Calculated defect formation energy, outward shift of the neighbours and maximum shift of a host atom of point defects in crystals that contain phosphorus

This table covers 8 point defects in crystals that contain phosphorus. For each crystal it gives the defect formation energy, outward shift of the neighbours and maximum shift of a host atom. The values come from calculations with PET-OMat-S in UPET.

```
crystal    crystal structure                                                                                     defect  defect formation energy (eV)  mean outward shift of neighbours (Å)  max. shift of a host atom (Å)
In4Sb2AsP                R3m                                                                P vacancy, cell of 31 atoms                          1.69                                -0.142                            0.9
GaInAsP                 P3m1                                       As vacancy (next to 3 Ga and 1 In), cell of 31 atoms                          2.76                                -0.112                            0.6
In4AsP3                  R3m  As-on-In antisite (site 2 of 4), +1% biaxial strain in the (0001) plane, cell of 32 atoms                          1.61                                -0.042                            0.1
TaWMo5P7                P3m1                                                 Mo vacancy (site 4 of 5), cell of 41 atoms                          2.45                                -0.083                            0.1
Ga4AsP3                P-4m2                                           Ga-on-P antisite (site 2 of 2), cell of 32 atoms                          2.32                                 0.080                            0.1
In4As3P                  R3m                                           P-on-As antisite (site 1 of 3), cell of 32 atoms                          0.03                                -0.059                            0.1
Ga3AsP2                P-4m2                                                         P-on-As antisite, cell of 24 atoms                         -0.20                                -0.066                            0.1
AlP                     Imm2                  P-on-Al antisite, −1% biaxial strain in the (110) plane, cell of 32 atoms                          4.06                                 0.002                            0.1
```

The defect formation energy ranges from -0.20 eV for the P-on-As antisite in Ga3AsP2 to 4.06 eV for the P-on-Al antisite in AlP. In this table the defect formation energy and the maximum shift of a host atom show no clear relation.

The defects are neutral. Their energies are for atoms exchanged with the pure elements.